## Calculated band gap and mean nearest-neighbour distance of crystals of space group Cmcm

For 8 crystals of space group Cmcm, the band gap and mean nearest-neighbour distance were calculated with optB88-vdW using SIESTA. The results are given in the table below.

```
crystal	band gap (eV)	mean nearest-neighbour distance (Å)
CaBi2	0.00	3.3120
MgZnHF3	5.22	1.8576
MgHgHF3	3.12	1.8468
MgCdHF3	4.35	1.9054
AuPd2	0.00	2.8290
InSb	0.00	3.0238
Pt	0.00	2.7588
BaZnSO	2.30	2.3125
```

Replacing one element by the next one down its group lowered the band gap at every step: MgZnHF3 5.22 eV, MgCdHF3 4.35 eV, MgHgHF3 3.12 eV. The band gap tended to be smaller where the mean nearest-neighbour distance was larger, with some exceptions.

For MgZnHF3 and MgHgHF3, the relation was reversed: MgZnHF3 had the larger mean nearest-neighbour distance (1.8576 Å, compared with 1.8468 Å), yet its band gap (5.22 eV) was larger than that of MgHgHF3 (3.12 eV). A similar mean nearest-neighbour distance did not imply a similar band gap: MgZnHF3 (1.8576 Å) and MgHgHF3 (1.8468 Å) had values of band gap of 5.22 eV and 3.12 eV, respectively. Grouping the crystals showed that the 3 that contain fluorine had an average band gap of 4.23 eV, while the remaining ones had an average of 0.46 eV.